## Table of band gaps for crystals that contain lead

This page collects the calculated band gaps of 12 crystals that contain lead, obtained with r2SCAN in VASP. The structures were relaxed beforehand with PBE+D3(BJ), a different method. The mean atomic mass column is derived from the formula, not computed.

```
crystal,structure,band gap (eV),mean atomic mass (u)
Nb2PbBi2O9,I4/mmm,1.657,68.21
GePbP2,P3m1,0.256,85.44
GePbAs2,Cm,0.000,107.42
HgPbSe2,P-6m2,0.000,141.43
SiPbCS,R3m,0.719,69.84
WPbSe2N2,P4mm,0.000,96.17
SnPbO2,P4/nmm,0.936,89.48
K4PbCS,R3m,1.164,58.24
ZrGePb2O6,Pmm2,2.623,67.42
SnPbP2,P3m1,0.647,96.96
SiPbP2,P3m1,0.369,74.31
In4PbTe7,P-3m1,0.000,129.97
```

In most cases, a crystal with a higher mean atomic mass has a smaller band gap. One exception is SnPbO2 compared with SiPbP2: a higher mean atomic mass (89.48 u against 74.31 u), but a larger band gap (0.936 eV against 0.369 eV).

SnPbP2 and GePbP2 are another exception: SnPbP2 has the higher mean atomic mass (96.96 u against 85.44 u), but its band gap is larger (0.647 eV against 0.256 eV). Of the crystals, 3 contain oxygen. Their mean band gap is 1.739 eV, against 0.351 eV for the others.